### Crystals of space group P2_1: calculated band gaps

Calculations with PBE0@PBE in GPAW supply the band gaps of the 10 crystals of space group P2_1 gathered in the following table. Before these calculations, the structures were relaxed with another method, PBEsol. Unlike the other columns, the mean atomic mass comes from the formula, not from the calculations.

<table>
<tr><th>crystal</th><th>band gap (eV)</th><th>mean atomic mass (u)</th></tr>
<tr><td>Mg2SiGeN4</td><td>5.549</td><td>25.67</td></tr>
<tr><td>CaLiSnHO4</td><td>5.116</td><td>28.84</td></tr>
<tr><td>ZrHf3O8</td><td>6.477</td><td>62.89</td></tr>
<tr><td>Ir2SbAsS2</td><td>2.721</td><td>107.54</td></tr>
<tr><td>AlNO4</td><td>8.312</td><td>17.50</td></tr>
<tr><td>CaLiGeHO4</td><td>6.560</td><td>23.08</td></tr>
<tr><td>SiGeN2O</td><td>5.968</td><td>28.95</td></tr>
<tr><td>LuNbO4</td><td>5.558</td><td>55.31</td></tr>
<tr><td>CaLiSiHO4</td><td>7.535</td><td>17.51</td></tr>
<tr><td>SnSiO4</td><td>4.969</td><td>35.13</td></tr>
</table>

The band gap ranges from 2.721 eV for Ir2SbAsS2 to 8.312 eV for AlNO4. As a rule, the mean atomic mass tends to be lower where the band gap is larger. An exception appears with ZrHf3O8 and CaLiSnHO4. Although ZrHf3O8 has the larger band gap (6.477 eV against 5.116 eV), its mean atomic mass of 62.89 u is higher than the 28.84 u of CaLiSnHO4.